### Debye temperature and elastic constant C13 across crystals that contain gallium

Listed are 7 crystals that contain gallium with their Debye temperature and elastic constant C13, as calculated with PBE in the unnamed plane-wave code.

\begin{tabular}{lrrr}
\hline
crystal & structure & elastic Debye temperature (K) & C13 (GPa) \\
\hline
AlGa2In2Sb5 & R3m & 220.60 & 21.83 \\
Ga7Sb3P4 & R3 & 329.34 & 27.10 \\
GaAlAs2 & R3m & 350.83 & 29.88 \\
Ga3As2P & I-4m2 & 354.28 & 45.05 \\
Ba2GaSbO6 & P4/mmm & 486.21 & 77.84 \\
ScAl3Ga2N6 & P3m1 & 673.31 & 96.33 \\
Al3GaO6 & R-3 & 793.73 & 68.48 \\
\hline
\end{tabular}

In most cases, the Debye temperature increases as the elastic constant C13 does. Against this tendency, Ba2GaSbO6 has a higher elastic constant C13 than Al3GaO6 (77.84 GPa against 68.48 GPa) and still a lower Debye temperature (486.21 K against 793.73 K). The highest elastic constant C13 is found for ScAl3Ga2N6 and the lowest elastic constant C13 for AlGa2In2Sb5, at 96.33 GPa and 21.83 GPa.